**Crystals that contain scandium: Debye temperature, Grüneisen parameter and mean nearest-neighbour distance**

For 7 crystals that contain scandium, Debye temperature, Grüneisen parameter and mean nearest-neighbour distance were calculated with PBEsol using VASP 6.6.1. The results are given below.

```
crystal             elastic Debye temperature (K)  Grüneisen parameter at 300 K  mean nearest-neighbour distance (Å)
YScB4 (Pmmm)                                  916                          1.24                               2.0728
Cs2NaScF6 (Fm-3m)                             283                          1.65                               2.2797
ScCu2Si2 (I4/mmm)                             505                          1.73                               2.4211
Sc6InSnC2 (Fm-3m)                             534                          1.29                               2.4330
Sc2AsP (P4/mmm)                               469                          1.49                               2.6685
ScOs2 (P6_3/mmc)                              289                          2.01                               2.6813
ScPd3 (Cu3Au type)                            360                          2.16                               2.7890
```

The highest Debye temperature in the table belongs to YScB4 (916 K), the lowest to Cs2NaScF6 (283 K). In general, where the Grüneisen parameter is larger, the Debye temperature is lower. The tendency does not hold for ScPd3 compared with Cs2NaScF6. Although the Grüneisen parameter of ScPd3 is larger (2.16 against 1.65), its Debye temperature, 360 K, is higher than the 283 K of Cs2NaScF6.